### Computed effective electron mass and volume per atom of selected crystals of space group P4/mmm

For 8 crystals of space group P4/mmm, the effective electron mass and volume per atom were computed with r2SCAN, using GPAW. The results are given in the table.

| crystal | electron mass (mₑ) | volume per atom (Å³) |
|---|---|---|
| CsSnBr2Cl | 0.125 | 37.908 |
| HfSnSO2 | 0.147 | 17.257 |
| Sr2TiPbO6 | 0.226 | 13.532 |
| K2SnPbCl6 | 0.231 | 34.772 |
| Sr2ZrTiO6 | 0.660 | 13.140 |
| BaCaF4 | 0.660 | 16.628 |
| Sr2HfTiO6 | 0.698 | 12.996 |
| NaTi2BiO6 | 0.736 | 11.629 |

Crystals with a larger effective electron mass mostly have a smaller volume per atom, though this is a tendency and not a strict rule. The trend does not hold for K2SnPbCl6 and HfSnSO2. The effective electron mass is 0.231 mₑ for K2SnPbCl6 and 0.147 mₑ for HfSnSO2, while the volume per atom is 34.772 Å³ and 17.257 Å³ respectively, so the volume per atom of K2SnPbCl6 is larger. Of the crystals in the table, 3 contain tin. Their mean volume per atom is 29.979 Å³, while the others average 13.585 Å³. CsSnBr2Cl has the largest volume per atom in the table (37.908 Å³), and NaTi2BiO6 the smallest (11.629 Å³).